### Change in volume per atom and distance to the site's neighbours of point defects in crystals that contain molybdenum

Below are change in volume per atom and distance to the site's neighbours for 9 point defects in crystals that contain molybdenum. Every value is a calculated result. The calculations used PBE and were run in VASP.

```
crystal   crystal structure                                           defect  change in volume (%)  mean distance to neighbours (Å)
TaWMo2P4               Pmm2  25% As, −0.8% biaxial strain in the (001) plane                  2.26                             2.56
WMo2Si6                C222                                         4.17% Al                  0.44                             2.65
Co4WMo3               P-6m2                                           25% Pt                  4.38                             2.78
TlMo3Te3             P6_3/m                                         8.33% Se                 -0.59                             2.67
CoMoSi         half-Heusler                                           25% Al                  1.04                             2.47
Mo5Si3             P6_3/mcm                       Nb-doped, cell of 32 atoms                  0.52                             2.96
TaCo6Mo              P4/mmm                       Nb-doped, cell of 32 atoms                  0.33                             2.56
MoSi                  P2_13                                         12.5% Ga                  1.21                             2.83
W3MoO12                  P4                        V-doped, cell of 32 atoms                  1.13                             1.85
```

The change in volume per atom ranges from -0.59 % for TlMo3Te3 with 8.33% Se to 4.38 % for Co4WMo3 with 25% Pt. In this table, the distance to the site's neighbours and the change in volume per atom show no clear relation. Consider the 4 crystals that contain tungsten. Their change in volume per atom averages 2.05 %. The remaining crystals average 0.50 %.